Table of density of states near the Fermi level and Fermi velocity for crystals that contain carbon

This entry covers 7 crystals that contain carbon. Their density of states near the Fermi level and Fermi velocity come from PBE calculations run in CP2K 2026.2. Each crystal structure had first been relaxed with r2SCAN, and these calculations build on that. The mean atomic mass needs no calculation, since the formula alone fixes it.

```
crystal,structure,DOS within 0.2 eV of the Fermi level (states/eV per atom),mean Fermi velocity (×10⁵ m/s),mean atomic mass (u)
HfTaCN,R3m,0.293,7.679,96.4
HfTiCN,R3m,0.306,6.426,63.1
TiTaC,R3m,0.679,3.587,80.3
WSiC2,P-4m2,0.684,4.041,59.0
HfTiAsC,P3m1,0.742,2.624,78.3
TiNbC,R3m,0.748,3.270,50.9
TiVC,R3m,0.878,2.679,36.9
```

Of all the crystals listed, HfTaCN comes out with the highest Fermi velocity (7.679 ×10⁵ m/s), while HfTiAsC has the lowest (2.624 ×10⁵ m/s). The density of states near the Fermi level mostly falls as the Fermi velocity rises. WSiC2 does not fit this tendency. Its Fermi velocity is higher than that of TiTaC (4.041 ×10⁵ m/s against 3.587 ×10⁵ m/s), yet its density of states near the Fermi level is higher (0.684 states/eV per atom against 0.679 states/eV per atom). Splitting the table helps here: 3 crystals contain hafnium, with a mean Fermi velocity of 5.576 ×10⁵ m/s, against 3.394 ×10⁵ m/s for the others.